### Computed product of resistivity and mean free path, Fermi velocity and volume per atom for crystals that contain iridium

Below are 7 crystals that contain iridium. The product of resistivity and mean free path, Fermi velocity and volume per atom in the table come from LDA calculations run in VASP.

\begin{tabular}{lrrr}
\hline
crystal & resistivity × mean free path (×10⁻¹⁶ Ω m²) & mean Fermi velocity (×10⁵ m/s) & volume per atom (Å³) \\
\hline
IrW (P4/mmm) & 7.76 & 8.11 & 14.545 \\
HfIr3 (Cu3Au type) & 7.72 & 5.24 & 14.894 \\
AuIr (CsCl type) & 4.81 & 3.80 & 15.327 \\
NiIr (R-3m) & 4.15 & 3.55 & 12.256 \\
PtIr (R-3m) & 4.15 & 5.01 & 14.404 \\
IrRu (R-3m) & 3.96 & 7.19 & 13.536 \\
RhIr (R-3m) & 3.55 & 6.27 & 13.604 \\
\hline
\end{tabular}

The Fermi velocity ranges from 3.55 ×10⁵ m/s for NiIr up to 8.11 ×10⁵ m/s for IrW. Sorting by product of resistivity and mean free path does not put the Fermi velocity in any recognizable order. A close match in product of resistivity and mean free path does not mean a close Fermi velocity. IrW and HfIr3 have 7.76 ×10⁻¹⁶ Ω m² and 7.72 ×10⁻¹⁶ Ω m², but 8.11 ×10⁵ m/s and 5.24 ×10⁵ m/s.